Listed below are 10 crystals of space group I4/mmm with their minimum direct gaps, as obtained from r2SCAN+rVV10 calculations in VASP. Structures: relaxed with PBE prior to the calculations reported here. The mean atomic mass derives from the composition alone and was not part of the calculations.

```
crystal     minimum direct gap (eV)  mean atomic mass (u)
Cs2CdF4                       5.323                 64.89
Ba2SnO4                       3.263                 65.34
La2MgO4                       2.991                 52.30
Li2MgSb2O7                    2.295                 32.81
Ta2O5                         2.061                 63.13
Zr3Ti2O10                     1.843                 35.29
Bi2SeO2                       1.650                105.79
Sr4Sb2O                       1.446                 87.14
Nb2O5                         1.396                 37.97
Y2Sc2InN5                     0.710                 45.26
```

Between mean atomic mass and minimum direct gap there is no evident correlation here. Cs2CdF4 and Ba2SnO4 have nearly the same mean atomic mass (64.89 u and 65.34 u), but their minimum direct gap differs clearly: 5.323 eV and 3.263 eV. Across the table, the minimum direct gap ranges from 0.710 eV for Y2Sc2InN5 to 5.323 eV for Cs2CdF4.